In the table I have put together the electron affinity, ionisation energy and mean nearest-neighbour distance of 7 films with (11-20) faces that contain tellurium. I calculated every value myself in SIESTA 5.4.2 at the AM05 level.

```
crystal              crystal structure                    film  electron affinity (eV)  ionisation energy (eV)  mean nearest-neighbour distance (Å)
CdHgTeSe(11-20)                    R3m                   8.9 Å                    4.17                   5.236                                2.668
Hg2TeS(11-20)                      R3m                   6.6 Å                    3.87                   5.060                                2.589
HgCdTe2(11-20)                       –  7 Å, Te at the surface                    3.79                   5.090                                2.812
ZnTe(11-20)                   wurtzite                  12.8 Å                    3.17                   5.176                                2.626
Cd3Hg3Te2Se4(11-20)                  –  7 Å, Se at the surface                    4.47                   5.447                                2.712
Cd3Hg3Te2S4(11-20)                   –   7 Å, S at the surface                    4.76                   5.517                                2.637
SrMgTeSe(11-20)                    R3m                   4.3 Å                    2.15                   4.576                                2.716
```

I found the highest ionisation energy for Cd3Hg3Te2S4(11-20), at 5.517 eV, while the lowest belongs to SrMgTeSe(11-20), at 4.576 eV. There is a rough trend in the table. The crystals with a larger electron affinity usually also have a higher ionisation energy. I noticed at least one case that does not fit. With 3.87 eV, the electron affinity of Hg2TeS(11-20) is larger than the 3.17 eV of ZnTe(11-20), but the ionisation energy of Hg2TeS(11-20) is lower, at 5.060 eV against 5.176 eV. For the 4 crystals that contain cadmium, I got a mean ionisation energy of 5.322 eV, compared with 4.937 eV for all other crystals in the table.